For 21 crystals of space group R3m that contain bromine, the mean nearest-neighbour distance, density and band gap were calculated with Quantum ESPRESSO 7.5 at the PBEsol level and are given in the table.

| crystal | mean nearest-neighbour distance (Å) | density (g/cm³) | band gap (eV) |
|---|---|---|---|
| NaAgIBr | 2.9273 | 5.177 | 1.829 |
| RbLiBrCl | 2.8639 | 3.243 | 4.303 |
| BaSrBrN | 2.8049 | 5.100 | 1.500 |
| InAgBr2 | 2.7537 | 4.502 | 1.704 |
| HgPbAsBr | 2.6599 | 6.617 | 0.940 |
| Hg2AsBr | 2.6413 | 7.372 | 0.000 |
| CdHgAsBr | 2.6343 | 6.299 | 0.000 |
| Cd2AsBr | 2.6218 | 5.218 | 0.000 |
| RbLiBrF | 2.6215 | 3.636 | 4.145 |
| CsS3Br | 2.5718 | 3.150 | 1.382 |
| Hg2PBr | 2.5561 | 7.269 | 0.000 |
| ZnHgAsBr | 2.5258 | 6.519 | 0.000 |
| NaAgBrF | 2.5214 | 5.060 | 1.143 |
| Ca2BrF3 | 2.3707 | 3.437 | 4.614 |
| NiAgPBr | 2.3595 | 6.482 | 0.000 |
| NaTiBrN | 2.3542 | 4.327 | 0.000 |
| GaAuBrN | 2.3374 | 8.636 | 0.000 |
| Cu2AsBr | 2.3222 | 5.943 | 0.000 |
| Rb2IBrO6 | 2.0142 | 4.383 | 3.043 |
| CsBrO3 | 1.9869 | 4.407 | 3.870 |
| KBrO3 | 1.9179 | 3.330 | 3.457 |

For most crystals in the table, a higher density corresponds to a smaller band gap. This does not hold for NaAgIBr and NaTiBrN: NaAgIBr has the higher density of the two, 5.177 g/cm³ compared with 4.327 g/cm³, while its band gap of 1.829 eV is larger than the 0.000 eV of NaTiBrN. Of the crystals in the table, 3 contain rubidium. Their mean band gap is 3.830 eV, while that of the others is 1.135 eV. NaTiBrN and Rb2IBrO6 have nearly the same density (4.327 g/cm³ and 4.383 g/cm³) but clearly different band gaps (0.000 eV and 3.043 eV). The band gaps obtained with PBEsol are generally smaller than those from measurements.